In the following table I have gathered the densities of states near the Fermi level of 8 crystals of space group I4/mmm, which were obtained from revPBE calculations carried out in Elk. All calculations were done on structures that had previously been relaxed with PBEsol. The mean atomic mass in the table is not a result of the calculations, since it follows directly from the chemical formula.

| crystal | mean atomic mass (u) | DOS within 0.2 eV of the Fermi level (states/eV per atom) |
|---|---|---|
| TaAl3 | 65.5 | 0.154 |
| WSi2 | 80.0 | 0.083 |
| Pd | 106.4 | 1.491 |
| TiAl3 | 32.2 | 0.435 |
| Al2Mo | 50.0 | 0.901 |
| Al2Cu | 39.2 | 0.342 |
| YNi2Si2 | 52.5 | 0.614 |
| NbAl3 | 43.5 | 0.131 |

There is no clear link between the mean atomic mass and the density of states near the Fermi level in the data collected here. Of all the crystals in the table, Pd has the highest density of states near the Fermi level at 1.491 states/eV per atom, while WSi2 has the lowest density of states near the Fermi level at 0.083 states/eV per atom.